## Band gap and surface energy calculated for films that contain aluminium

The values in the table were obtained from PBEsol calculations in Quantum ESPRESSO and cover the band gap and surface energy of 9 films that contain aluminium.

| crystal | crystal structure | film | band gap (eV) | surface energy (J/m²) |
|---|---|---|---|---|
| GaAlN2(100) | Pca2_1 | 10.9 Å | 2.187 | 2.0 |
| Al4N3F3(100) | C2 | 4.1 Å | 0.484 | 1.9 |
| Al4SiO8(001) | C2/m | 22.1 Å | 2.657 | 1.9 |
| Al2CO(11-20) | P-6m2 | 8.6 Å | 2.262 | 1.3 |
| AlB3N4(11-20) | P3m1 | 6.7 Å | 2.284 | 1.1 |
| Al3Ga2AsP4(010) | Cm | 3.9 Å | 1.948 | 0.7 |
| AlIn2SbP2(010) | Imm2 | 8.5 Å | 0.550 | 0.6 |
| Mg4AlSb(11-20) | R-3m | 9.4 Å | 0.000 | 0.6 |
| YAlO3(11-20) | P3m1 | 9.9 Å | 3.348 | -0.1 |

GaAlN2(100) gave the highest surface energy of all the crystals listed (2.0 J/m²), and YAlO3(11-20) gave the lowest surface energy (-0.1 J/m²). The surface energy did not follow the band gap in any clear way across these crystals. Splitting the table gave a mean surface energy of 1.7 J/m² for the 3 crystals that contain nitrogen and of 0.8 J/m² for the rest.